### Films with (100) faces, surface energy relative to the bulk and H2 and electron affinity

Data: surface energy relative to the bulk and H2 and electron affinity of 6 films with (100) faces, each value calculated in CP2K with LDA.

| crystal | crystal structure | film | surface energy against bulk and H2 (J/m²) | electron affinity (eV) |
|---|---|---|---|---|
| SiGe5(100) | Imm2 | 4.0 Å, H-capped | 0.121 | 2.492 |
| GeSn(100) | Pmma | 4.3 Å, H-capped | 0.199 | 3.167 |
| Si3Ge(100) | Fmm2 | 5.8 Å, H-capped | 0.061 | 3.316 |
| SiGe4(100) | C2/m | 17.1 Å, H-capped | 0.181 | 3.474 |
| SiGe(100) | Iba2 | 10.2 Å, H-capped | 0.030 | 3.671 |
| Si3Sn(100) | Pmma | 8.0 Å, H-capped | -0.041 | 3.822 |

The surface energy relative to the bulk and H2 tends to fall as the electron affinity rises. Compare GeSn(100) with SiGe5(100): the electron affinity is 3.167 eV and 2.492 eV, so GeSn(100) has the larger electron affinity. The surface energy relative to the bulk and H2 of GeSn(100) (0.199 J/m²) is nevertheless higher than that of SiGe5(100) (0.121 J/m²). Highest value of electron affinity: Si3Sn(100), 3.822 eV. Lowest value: SiGe5(100), 2.492 eV.